**Calculated ionisation energy, electron affinity, surface energy and band gap for films that contain lead**

The table below covers 10 films that contain lead. Its columns give the ionisation energy, electron affinity, surface energy and band gap. None of these values was measured. They come from PBE calculations in VASP.

```
crystal          crystal structure    film  ionisation energy (eV)  electron affinity (eV)  surface energy (J/m²)  band gap (eV)
Pb2SeS(110)                   P4mm   9.2 Å                     4.6                    3.66                   0.21            0.9
PbSe(001)                rock salt   9.3 Å                     4.5                    3.72                   0.22            0.8
PbS(001)                 rock salt  18.1 Å                     4.5                    3.34                   0.15            1.1
Sn2PbS3(10-10)               P-3m1   7.2 Å                     4.9                    4.35                   0.23            0.6
Sn2Pb3S5(010)                 C2/m   8.4 Å                     4.5                    3.37                   0.18            1.1
ZrTiPb2O6(010)                Amm2   4.0 Å                     4.9                    3.41                   0.88            1.5
PbSnS2(10-10)                 R-3m   6.0 Å                     4.5                    4.03                   0.28            0.5
CsPbBr3(010)                  Pnma   7.0 Å                     6.2                    3.12                   0.15            3.1
SnPbO2(11-20)                  R3m   5.7 Å                     4.3                    3.25                   0.01            1.1
Sn4PbTe4Se(110)               I4mm   6.4 Å                     4.1                    3.55                   0.07            0.6
```

The band gap and the electron affinity mostly move in opposite directions here. Where the band gap is larger, the electron affinity is usually smaller. ZrTiPb2O6(010) and PbS(001) break the pattern. ZrTiPb2O6(010) has the larger band gap, at 1.5 eV against 1.1 eV. Its electron affinity, 3.41 eV, is larger than the 3.34 eV of PbS(001). Among the crystals that contain tin, 5 in all, the mean band gap is 0.8 eV. Among the others it is 1.5 eV. Of all crystals here, CsPbBr3(010) has the largest band gap: 3.1 eV. PbSnS2(10-10) has the smallest band gap: 0.5 eV.